**Maximum zone-centre phonon frequency without LO shift, band gap, volume per atom and minimum optical phonon frequency of crystals that contain arsenic**

The table below lists the maximum zone-centre phonon frequency without LO shift, band gap, volume per atom and minimum optical phonon frequency of 9 crystals that contain arsenic, all calculated with r2SCAN in the unnamed code.

```
crystal	structure	max. phonon at Γ, no LO shift (cm⁻¹)	band gap (eV)	volume per atom (Å³)	min. optical phonon at Γ (cm⁻¹)
B4AsP3	R3m	807.1	1.242	12.2	143.7
Al3InAs4	P-43m	368.0	1.873	24.1	76.0
Al4AsP3	R3m	465.2	1.682	21.1	74.6
ZnSnAs2	I-42d	236.0	0.332	25.3	65.9
Ga4AsP3	R3m	381.9	1.651	20.9	60.5
AlIn2As3	Imm2	342.4	0.809	26.4	57.3
In4AsP3	R3m	330.5	0.676	26.4	40.6
In3Sb2As	I-4m2	196.0	0.000	32.9	40.2
GaIn5As6	P3m1	248.5	0.000	27.6	29.3
```

The largest volume per atom in the table belongs to In3Sb2As, at 32.9 Å³, and the smallest to B4AsP3, at 12.2 Å³. There is an inverse tendency here: a larger volume per atom usually comes with a lower maximum zone-centre phonon frequency without LO shift. The tendency does not always hold. For AlIn2As3 the volume per atom is 26.4 Å³, for ZnSnAs2 it is 25.3 Å³. The maximum zone-centre phonon frequency without LO shift of AlIn2As3 is 342.4 cm⁻¹, which is higher than the 236.0 cm⁻¹ of ZnSnAs2. The 5 crystals that contain indium have a mean volume per atom of 27.5 Å³, the others one of 19.9 Å³.